With rev-vdW-DF2 in VASP, the substitution energy, change in volume per atom and distance to the site's neighbours were calculated for 11 germanium-doped crystals. The table collects the results.

```json
[
  {"crystal": "AlAgSb2Te5", "crystal structure": "P3m1", "defect": "Ge-doped, cell of 36 atoms", "substitution energy (eV)": 0.58, "change in volume (%)": 0.483, "mean distance to neighbours (Å)": 2.97},
  {"crystal": "SnBiSbTe4", "crystal structure": "R3m", "defect": "Ge-doped, cell of 28 atoms", "substitution energy (eV)": 0.42, "change in volume (%)": -2.198, "mean distance to neighbours (Å)": 3.07},
  {"crystal": "MnPS3", "crystal structure": "C2/m", "defect": "Ge-doped, cell of 30 atoms", "substitution energy (eV)": 0.84, "change in volume (%)": 2.031, "mean distance to neighbours (Å)": 2.71},
  {"crystal": "Sb2S3", "crystal structure": "C2/m", "defect": "Ge-doped, cell of 30 atoms", "substitution energy (eV)": 0.41, "change in volume (%)": -2.135, "mean distance to neighbours (Å)": 2.42},
  {"crystal": "CrSiTe3", "crystal structure": "R-3", "defect": "Ge-doped, cell of 30 atoms", "substitution energy (eV)": 0.09, "change in volume (%)": 0.199, "mean distance to neighbours (Å)": 2.55},
  {"crystal": "C", "crystal structure": "P6_3/mmc", "defect": "Ge-doped, cell of 36 atoms", "substitution energy (eV)": 5.53, "change in volume (%)": 5.421, "mean distance to neighbours (Å)": 1.80},
  {"crystal": "SbSI", "crystal structure": "Pnma", "defect": "Ge-doped, cell of 24 atoms", "substitution energy (eV)": 0.83, "change in volume (%)": -0.784, "mean distance to neighbours (Å)": 2.46},
  {"crystal": "HgSe", "crystal structure": "P3_221", "defect": "Ge-doped, cell of 24 atoms", "substitution energy (eV)": 1.47, "change in volume (%)": -0.845, "mean distance to neighbours (Å)": 2.58},
  {"crystal": "ZrSe2", "crystal structure": "CdI2 type", "defect": "Ge-doped, cell of 27 atoms", "substitution energy (eV)": 3.27, "change in volume (%)": -1.794, "mean distance to neighbours (Å)": 2.81},
  {"crystal": "MoTe2", "crystal structure": "P6_3/mmc", "defect": "Ge-doped, cell of 24 atoms", "substitution energy (eV)": 3.06, "change in volume (%)": 2.079, "mean distance to neighbours (Å)": 2.84},
  {"crystal": "HfTe2", "crystal structure": "CdI2 type", "defect": "Ge-doped, cell of 27 atoms", "substitution energy (eV)": 2.17, "change in volume (%)": -1.941, "mean distance to neighbours (Å)": 2.70}
]
```

Of all entries, Ge-doped SnBiSbTe4 has the largest distance to the site's neighbours (3.07 Å) and Ge-doped C the smallest (1.80 Å). No clear connection between distance to the site's neighbours and change in volume per atom can be seen in these data. Averaged over the 5 crystals that contain tellurium, the distance to the site's neighbours is 2.83 Å, against 2.46 Å for the rest.

For the defects, which are all neutral, energies are given relative to the pure elements as the source and sink of atoms.